Calculated band gaps of crystals of space group Amm2 that contain sulfur

Here we list 11 crystals of space group Amm2 that contain sulfur together with their band gaps. The values are results of PBE calculations that we run in VASP 6.6.1. We relax the crystal structures with PBEsol before these calculations. The column for mean atomic mass comes from the formula alone.

<table>
<tr><th>crystal</th><th>mean atomic mass (u)</th><th>band gap (eV)</th></tr>
<tr><td>Ag5PS4Cl2</td><td>64.1</td><td>1.47</td></tr>
<tr><td>Ag5PS4I2</td><td>79.4</td><td>1.06</td></tr>
<tr><td>KNaY4Cu2S8</td><td>50.1</td><td>0.91</td></tr>
<tr><td>Zr2HfTiS8</td><td>55.4</td><td>0.78</td></tr>
<tr><td>Na5LiS6</td><td>26.2</td><td>0.68</td></tr>
<tr><td>NaLi2S3</td><td>22.2</td><td>0.24</td></tr>
<tr><td>CuSbS2</td><td>62.4</td><td>0.00</td></tr>
<tr><td>Mn2Cu4PtSnS8</td><td>58.4</td><td>0.00</td></tr>
<tr><td>TaCuS3</td><td>68.1</td><td>0.00</td></tr>
<tr><td>CuBiS2</td><td>84.2</td><td>0.00</td></tr>
<tr><td>CuPS2</td><td>39.7</td><td>0.00</td></tr>
</table>

The 6 crystals that contain copper have a mean band gap of 0.15 eV, the others one of 0.85 eV. Sorting by band gap does not bring the mean atomic mass values into any clear order.

Calculations of this kind do not show whether all of these crystals can be made, and some of them exist only on paper.